For 6 oxygen vacancies, the defect formation energy, maximum gap near the Fermi level and maximum shift of a host atom were calculated with rVV10 in the unnamed code. The values are collected in the following table.

| crystal | crystal structure | defect | defect formation energy (eV) | max. gap near the Fermi level (eV) | max. shift of a host atom (Å) |
|---|---|---|---|---|---|
| GeSnO2 | P4/nmm | O vacancy (next to 4 Ge), cell of 31 atoms | 4.1 | 0.419 | 0.05 |
| WMoO6 | Pm | O vacancy (site 6 of 6), cell of 31 atoms | 3.6 | 0.792 | 0.51 |
| CrO3 | Ama2 | O vacancy (site 3 of 3), cell of 31 atoms | 2.8 | 1.061 | 1.89 |
| Bi2SeO5 | Aem2 | O vacancy (site 1 of 6), cell of 31 atoms | 2.6 | 1.306 | 0.99 |
| Cu2SO4 | Fddd | O vacancy, cell of 27 atoms | 2.5 | 1.080 | 0.29 |
| HgO | Pnma | O vacancy, cell of 31 atoms | 0.5 | 1.220 | 0.39 |

With 1.306 eV, the maximum gap near the Fermi level of the O vacancy in Bi2SeO5 is the largest in the table. That of the O vacancy in GeSnO2, 0.419 eV, is the smallest. The table shows a tendency for the defect formation energy to be lower in crystals whose maximum gap near the Fermi level is larger. The O vacancy in Bi2SeO5 and the O vacancy in Cu2SO4 run against this tendency. The O vacancy in Bi2SeO5 has the larger maximum gap near the Fermi level of the two (1.306 eV and 1.080 eV), while its defect formation energy is higher (2.6 eV and 2.5 eV).

Only neutral defects are considered, and their energies assume atoms exchanged with the pure elements.